## Silicon vacancies in crystals that contain carbon: maximum gap near the Fermi level and maximum atomic spin moment

The table lists maximum gap near the Fermi level and maximum atomic spin moment for 8 silicon vacancies in crystals that contain carbon, calculated with PBEsol in GPAW.

```
crystal  crystal structure                                      defect  max. gap near the Fermi level (eV)  max. spin moment of an atom (μB)
Si2CO6                  C2                Si vacancy, cell of 35 atoms                                4.94                              0.55
Si5SnC6               P3m1  Si vacancy (site 3 of 5), cell of 47 atoms                                0.55                              0.05
Si2CN4                Aea2                Si vacancy, cell of 27 atoms                                3.75                              0.30
Si4PbC5                I-4                Si vacancy, cell of 29 atoms                                0.80                              0.21
SiC               wurtzite                Si vacancy, cell of 47 atoms                                1.40                              0.15
Si4SnC5                 Cm  Si vacancy (site 3 of 4), cell of 29 atoms                                0.53                              0.19
Si5CN8                 I-4  Si vacancy (site 2 of 2), cell of 55 atoms                                1.53                              0.20
SiSn3C4              P-43m                Si vacancy, cell of 31 atoms                                1.01                              0.14
```

On the whole, maximum gap near the Fermi level follows maximum atomic spin moment. Entries with a larger maximum atomic spin moment mostly show a larger maximum gap near the Fermi level. The tendency does not hold for the Si vacancy in Si4PbC5 compared with the Si vacancy in SiC. Although the maximum atomic spin moment of the Si vacancy in Si4PbC5 is larger (0.21 μB against 0.15 μB), its maximum gap near the Fermi level, 0.80 eV, is smaller than the 1.40 eV of the Si vacancy in SiC. The 3 crystals that contain tin have a mean maximum atomic spin moment of 0.13 μB. The others have a mean of 0.28 μB. Maximum atomic spin moment ranges from 0.05 μB for the Si vacancy in Si5SnC6 to 0.55 μB for the Si vacancy in Si2CO6.